**Crystals of three elements: minimum direct gaps**

The table below lists the minimum direct gaps of 12 crystals of three elements, calculated with HSE06 in VASP. Structural relaxation was done separately, with PBE, prior to the calculations reported here. The mean atomic mass needs no calculation of this kind, since it is fixed by the formula of each crystal.

\begin{tabular}{lrrr}
\hline
crystal & structure & mean atomic mass (u) & minimum direct gap (eV) \\
\hline
Cs2TeI6 & Fm-3m & 128.31 & 2.34 \\
In3SbP2 & Imm2 & 88.03 & 0.48 \\
CsRbBr8 & Pc & 85.76 & 3.23 \\
Zn5TeSe4 & I-4m2 & 77.04 & 1.95 \\
Ba4SrO5 & I4/mmm & 71.69 & 3.52 \\
Hf2SiN4 & I-42d & 63.01 & 2.84 \\
Mg5Te2S3 & I-4m2 & 47.29 & 2.86 \\
Na3SI & Pm-3m & 45.59 & 3.47 \\
GaAlP2 & R3m & 39.66 & 2.63 \\
HfSi5C6 & Pm & 32.58 & 2.31 \\
Sc3AlN4 & Pm & 27.23 & 2.83 \\
Al2PN & P-4m2 & 24.74 & 2.55 \\
\hline
\end{tabular}

The largest minimum direct gap in the set belongs to Ba4SrO5 (3.52 eV), and the smallest belongs to In3SbP2 (0.48 eV). Within this table there is no discernible connection between the minimum direct gap and the mean atomic mass.